For 10 crystals that contain tellurium, the table gives the density and bulk modulus as calculated with r2SCAN in VASP.

| crystal | structure | density (g/cm³) | bulk modulus (GPa) |
|---|---|---|---|
| Al4Te3S | Pm-3m | 4.7 | 61.64 |
| AlTe | rock salt | 5.2 | 56.72 |
| Cd2TeSe | Pmn2_1 | 5.6 | 45.75 |
| AlCdAgHgTe4 | I-4 | 6.0 | 43.43 |
| HgCdTe2 | P-4m2 | 6.7 | 40.37 |
| InTe | CsCl type | 7.0 | 41.87 |
| Pb4TeS3 | Pm-3m | 7.6 | 54.18 |
| Pb4Te3S | Pm-3m | 7.9 | 46.51 |
| FeTe2 | Pnnm | 8.1 | 97.80 |
| HgPbTe2 | P4/mmm | 8.7 | 42.99 |

No tendency connects the bulk modulus with the density among these crystals. The highest density in the table belongs to HgPbTe2, the lowest density to Al4Te3S. Although the bulk modulus of Cd2TeSe (45.75 GPa) is close to that of Pb4Te3S (46.51 GPa), their densities differ clearly, at 5.6 g/cm³ and 7.9 g/cm³. A mean density of 5.3 g/cm³ is found for the 3 crystals that contain aluminium, compared with 7.4 g/cm³ for the rest.